Estimated Vickers hardness and basal-plane lattice thermal conductivity at 300 K of crystals of space group P3m1

We calculated the estimated Vickers hardness and basal-plane lattice thermal conductivity at 300 K of 14 crystals of space group P3m1 with PET-OMAD-S, running the calculations in UPET. The table gathers the results.

\begin{tabular}{lrr}
\hline
crystal & estimated Vickers hardness (GPa) & basal-plane lattice thermal conductivity at 300 K (W/(m K)) \\
\hline
SiC & 26.79 & 344.55 \\
AlGa2N3 & 15.70 & 136.74 \\
AlGa3P4 & 6.56 & 54.15 \\
Al2Ga4As3P3 & 5.94 & 33.70 \\
GaAlAs2 & 5.38 & 32.45 \\
AlIn2P3 & 5.00 & 32.04 \\
InBSbP & 6.43 & 28.34 \\
GaAlSb2 & 3.97 & 26.09 \\
Ga3SbP2 & 5.37 & 19.83 \\
AlIn2As3 & 4.12 & 15.42 \\
AlIn3As4 & 3.95 & 14.09 \\
InAlSb2 & 3.33 & 11.43 \\
AlIn2Sb3 & 3.58 & 10.47 \\
In6SbAs4P & 2.86 & 7.82 \\
\hline
\end{tabular}

Sort the rows by basal-plane lattice thermal conductivity at 300 K and the estimated Vickers hardness mostly climbs along with it, so a higher basal-plane lattice thermal conductivity at 300 K usually means a higher estimated Vickers hardness. Not every pair follows this rule. GaAlAs2 has a higher basal-plane lattice thermal conductivity at 300 K than InBSbP (32.45 W/(m K) against 28.34 W/(m K)), yet its estimated Vickers hardness is lower: 5.38 GPa against 6.43 GPa. The highest basal-plane lattice thermal conductivity at 300 K belongs to SiC (344.55 W/(m K)), the lowest to In6SbAs4P (7.82 W/(m K)). In AlIn2P3 32.04 W/(m K), AlIn2As3 15.42 W/(m K), AlIn2Sb3 10.47 W/(m K), a single element is replaced by the next one down its group each time, and the basal-plane lattice thermal conductivity at 300 K goes down with each replacement.